This data set lists the minimum direct gap and ionisation energy of 6 films that contain silicon, all calculated with HSE06 in Quantum ESPRESSO. Structural relaxation was done beforehand with r2SCAN, and the values here were calculated on those structures.

```
crystal         crystal structure    film  minimum direct gap (eV)  ionisation energy (eV)
SiO2(001)                  rutile   9.4 Å                    4.428                   7.863
TiSiO4(010)                  Cmmm  12.6 Å                    2.625                   8.774
SiC(100)                     C2/m  19.9 Å                    1.657                   4.537
TiSi3C4(11-20)               P3m1   7.8 Å                    1.521                   5.085
La3SiI5(010)                  P-1   8.7 Å                    0.998                   4.220
CrSi2(0001)                P6_222  12.6 Å                    0.548                   4.230
```

There is a tendency, with some exceptions, for the minimum direct gap to be larger in crystals where the ionisation energy is higher. Compare TiSiO4(010) with SiO2(001). Although TiSiO4(010) has the higher ionisation energy (8.774 eV, against 7.863 eV for SiO2(001)), its minimum direct gap of 2.625 eV is smaller than the 4.428 eV of SiO2(001). Of all crystals in the table, TiSiO4(010) has the highest ionisation energy (8.774 eV) and La3SiI5(010) the lowest (4.220 eV).